### Calculated electron affinity, ionisation energy and minimum direct gap for sheets that contain sulfur

The electron affinity, ionisation energy and minimum direct gap shown for the following 8 sheets that contain sulfur were obtained by calculation, with HSE06@PBE as the method and GPAW as the code. The structures used here come from an earlier relaxation with r2SCAN+D3(BJ).

| crystal | form | electron affinity (eV) | ionisation energy (eV) | minimum direct gap (eV) |
|---|---|---|---|---|
| WS2 | 4 layers | 3.7 | 5.315 | 2.284 |
| WS3 | 2 layers | 4.4 | 5.938 | 1.576 |
| Hf3Se5S | 2 layers | 4.6 | 6.095 | 2.210 |
| ZrHfSe3S | 3 layers | 4.8 | 6.129 | 1.390 |
| SiS2 | 4 layers | 3.6 | 6.260 | 3.056 |
| ZrHfSe2S2 | 2 layers | 4.7 | 6.286 | 1.583 |
| GaS | turned 180°, S over Ga | 3.6 | 6.436 | 3.211 |
| Bi2S3 | parallel, S over S | 5.1 | 6.680 | 1.744 |

Crystals with a larger minimum direct gap tend to have a smaller electron affinity. Compare Bi2S3 with WS3: the minimum direct gap is 1.744 eV for Bi2S3 and 1.576 eV for WS3, so Bi2S3 has the larger minimum direct gap. Its electron affinity, however, is larger, 5.1 eV against 4.4 eV. At 3.211 eV, the minimum direct gap of GaS is the largest in the set. At the other end is ZrHfSe3S, with 1.390 eV.